# Table: distance to the site's neighbours and change in volume per atom of point defects in crystals that contain niobium

The table below gives the distance to the site's neighbours and change in volume per atom of 10 point defects in crystals that contain niobium, all calculated with PBEsol in Quantum ESPRESSO.

| crystal | crystal structure | defect | mean distance to neighbours (Å) | change in volume (%) |
|---|---|---|---|---|
| NbSiC2 | P3m1 | 25% N | 2.0243 | -2.41 |
| HfNbN2 | P-6m2 | Ti-doped, cell of 36 atoms | 2.2128 | -0.95 |
| Ti3NbSi2Ge2 | Pmmm | 25% Al | 2.7933 | -0.75 |
| Nb6C5 | C2/m | 20% O | 2.2826 | -0.58 |
| Ba3MgNb2O9 | P-3m1 | 16.7% Ti | 2.0013 | -0.45 |
| Hf4Nb2CN5 | P-3m1 | 20% O | 2.2783 | 0.26 |
| Li2TaNbO6 | R3 | Pb-doped, cell of 40 atoms | 2.5014 | 5.68 |
| Ta6NbC7 | R-3m | 14.3% Si | 2.7900 | 7.69 |
| K2TaNbO6 | P4/mmm | 16.7% Cl | 2.2805 | 13.42 |
| RbKNb2O6 | Amm2 | 8.33% N | 2.0094 | 17.58 |

As far as this table goes, knowing the change in volume per atom of a crystal tells you little about its distance to the site's neighbours. The mean change in volume per atom is 9.06 % for the 4 crystals that contain oxygen and 0.54 % for all the others.